Computed defect formation energy, maximum atomic spin moment, outward shift of the neighbours and gap between filled and empty levels for point defects in crystals that contain oxygen

The table below lists the defect formation energy, maximum atomic spin moment, outward shift of the neighbours and gap between filled and empty levels of 6 point defects in crystals that contain oxygen, calculated with PBEsol in Quantum ESPRESSO.

```
crystal     crystal structure                                                                defect  defect formation energy (eV)  max. spin moment of an atom (μB)  mean outward shift of neighbours (Å)  gap between filled and empty levels (eV)
LiNbO3                    R-3                                          Nb vacancy, cell of 39 atoms                        16.586                             0.807                                 0.334                                       0.0
ZrTi3O8                  C222                            Ti vacancy (site 2 of 2), cell of 35 atoms                        15.628                             0.774                                 0.231                                       0.0
TiZnO3                    R-3                                          Ti vacancy, cell of 39 atoms                        14.349                             0.453                                 0.229                                       0.0
MgZn2O3                 P-3m1  Zn vacancy, +3% biaxial strain in the (0001) plane, cell of 23 atoms                         4.696                             0.251                                 0.134                                       0.0
BaSr2Ti3O9              P-3m1                            Ti vacancy (site 1 of 2), cell of 29 atoms                        15.276                             0.522                                 0.133                                       0.0
LaAlO3                   Imma                                          La vacancy, cell of 39 atoms                        12.459                             0.045                                 0.093                                       0.0
```

Start with the extremes: the defect formation energy is highest for the Nb vacancy in LiNbO3, at 16.586 eV, and lowest for the Zn vacancy in MgZn2O3, at 4.696 eV. In most cases a crystal with a higher defect formation energy than another also has a larger maximum atomic spin moment.

Not every pair follows this. For the La vacancy in LaAlO3 and the Zn vacancy in MgZn2O3 the defect formation energy is 12.459 eV and 4.696 eV, and the maximum atomic spin moment is 0.045 μB and 0.251 μB, so the La vacancy in LaAlO3 has the higher defect formation energy but the smaller maximum atomic spin moment. Averaged over the 3 crystals that contain titanium, the defect formation energy is 15.084 eV. The remaining crystals average 11.247 eV. All defects here are neutral. Their energies assume that atoms are exchanged with the pure elements.